I calculated the density and volume per atom for 10 crystals that contain tellurium with BLYP, using VASP, and put the results in the table below. The mean atomic mass isn't a calculated result. It follows directly from the formula.

| crystal | mean atomic mass (u) | density (g/cm³) | volume per atom (Å³) |
|---|---|---|---|
| TaTe (CsCl type) | 154.3 | 12.01 | 21.34 |
| NbTe (WC type) | 110.3 | 7.86 | 23.30 |
| NiTe (NiAs type) | 93.1 | 7.67 | 20.16 |
| BiTe (rock salt) | 168.3 | 7.48 | 37.36 |
| LaTe (rock salt) | 133.3 | 6.07 | 36.46 |
| TiTe (rock salt) | 87.7 | 6.01 | 24.24 |
| MgTe2 (P4/mmm) | 93.2 | 4.73 | 32.72 |
| SrTe (rock salt) | 107.6 | 4.48 | 39.92 |
| NdTe (zinc blende) | 135.9 | 4.37 | 51.63 |
| MgTe (wurtzite) | 76.0 | 3.52 | 35.84 |

The volume per atom ranges from 20.16 Å³ for NiTe up to 51.63 Å³ for NdTe. As a rule, a larger volume per atom goes along with a lower density in this table, though it doesn't hold for every pair. It doesn't hold for BiTe and MgTe2. With 37.36 Å³ against 32.72 Å³, BiTe has the larger volume per atom of the two, yet its density (7.48 g/cm³) is higher than that of MgTe2 (4.73 g/cm³). Even though its atoms take up more room, BiTe comes out denser than MgTe2. The reason is the mean atomic mass, 168.3 u for BiTe versus 93.2 u for MgTe2. Since density is that mass divided by the volume per atom, the heavier atoms more than make up for the extra volume.